The minimum direct gaps of the 8 crystals of space group Cmc2_1 in the following table are calculated values, obtained with GLLB-SC as implemented in GPAW 26.7.0. The crystal structures used here had been relaxed beforehand with rev-vdW-DF2. Unlike the other columns, the mean atomic mass is derived from the formula rather than calculated.

```
crystal  mean atomic mass (u)  minimum direct gap (eV)
HCl                     18.23                      9.8
AsN                     44.46                      2.9
GeSnO2                  55.83                      3.3
HF                      10.00                     14.1
GeO                     44.31                      3.6
SnO                     67.35                      2.9
HI                      63.95                      5.6
HBr                     40.46                      7.8
```

In general, a larger minimum direct gap goes along with a lower mean atomic mass in this set. This is not without exceptions. HI, whose minimum direct gap of 5.6 eV is larger than that of AsN (2.9 eV), has a mean atomic mass of 63.95 u, which is higher than the 44.46 u of AsN. A mean minimum direct gap of 9.3 eV is found for the 4 crystals that contain hydrogen, against 3.2 eV for all other entries.